## Crystals of space group R-3m, with calculated density of states near the Fermi level and mean nearest-neighbour distance

The table below lists density of states near the Fermi level and mean nearest-neighbour distance for 10 crystals of space group R-3m, calculated with LDA in GPAW.

```
crystal   DOS within 0.2 eV of the Fermi level (states/eV per atom)  mean nearest-neighbour distance (Å)
MoB3                                                          0.112                                 1.85
ZrHfC2                                                        0.147                                 2.30
HfWC2                                                         0.272                                 2.19
AlAg                                                          0.339                                 2.74
Hf2AsC                                                        0.358                                 2.40
Mg2Cu3Ag                                                      0.401                                 2.60
TaS2                                                          0.466                                 2.44
Li5Zr2                                                        0.697                                 2.66
CoPd                                                          1.072                                 2.58
TiTa                                                          1.469                                 2.88
```

The largest mean nearest-neighbour distance in the table is that of TiTa, at 2.88 Å, and the smallest is that of MoB3, at 1.85 Å. As a tendency, the crystals whose density of states near the Fermi level is higher also show a larger mean nearest-neighbour distance. Against the tendency, TaS2 shows a higher density of states near the Fermi level than AlAg (0.466 states/eV per atom against 0.339 states/eV per atom) together with a smaller mean nearest-neighbour distance (2.44 Å against 2.74 Å).